Below are the calculated defect formation energy, outward shift of the neighbours and maximum shift of a host atom of 12 phosphorus vacancies. The calculations used PBEsol as implemented in VASP 6.6.1.

| crystal | crystal structure | defect | defect formation energy (eV) | mean outward shift of neighbours (Å) | max. shift of a host atom (Å) |
|---|---|---|---|---|---|
| Cd2PI | P3m1 | P vacancy, cell of 35 atoms | 0.73 | -0.37 | 2.50 |
| In3AsPN | P3m1 | P vacancy, cell of 23 atoms | 1.61 | -0.27 | 0.89 |
| In4SbAs2P | R3m | P vacancy, cell of 31 atoms | 2.01 | -0.24 | 0.83 |
| TaP4 | C2/c | P vacancy (next to 3 P and 1 Ta), cell of 29 atoms | 2.02 | -0.05 | 0.36 |
| CuP2 | P2_1/c | P vacancy (4-fold site), cell of 23 atoms | 2.43 | -0.02 | 0.55 |
| AlGa2In2P5 | R3m | P vacancy (site 5 of 5), cell of 29 atoms | 3.04 | -0.15 | 0.74 |
| GaIn3P4 | P3m1 | P vacancy (site 3 of 8), cell of 47 atoms | 3.12 | -0.03 | 0.51 |
| Al3In2P5 | Imm2 | P vacancy (site 1 of 3), cell of 29 atoms | 3.66 | -0.19 | 0.81 |
| Al2GaP3 | P3m1 | P vacancy (next to 4 Al), cell of 23 atoms | 3.89 | -0.18 | 0.39 |
| Al5InP6 | P3m1 | P vacancy (site 2 of 6), cell of 47 atoms | 3.89 | -0.17 | 0.43 |
| AlInP2 | P-4m2 | P vacancy (next to 4 Al), cell of 31 atoms | 4.06 | -0.17 | 0.20 |
| TaNbP2 | Cm | P vacancy (site 2 of 6), cell of 35 atoms | 4.42 | 0.01 | 0.04 |

The defect formation energy ranges from 0.73 eV for the P vacancy in Cd2PI to 4.42 eV for the P vacancy in TaNbP2. In most pairs of crystals, the one with the higher defect formation energy has the smaller maximum shift of a host atom.

A departure from this pattern is seen for the P vacancy in Al3In2P5 and the P vacancy in TaP4. Their defect formation energies are 3.66 eV and 2.02 eV, so the P vacancy in Al3In2P5 has the higher defect formation energy, but the maximum shifts of a host atom are 0.81 Å and 0.36 Å, so the maximum shift of a host atom of the P vacancy in Al3In2P5 is larger. Of the crystals in the table, 5 contain aluminium. Their mean defect formation energy is 3.71 eV, against 2.33 eV for the others. The energies listed are those of neutral defects, where atoms are exchanged with the pure elements.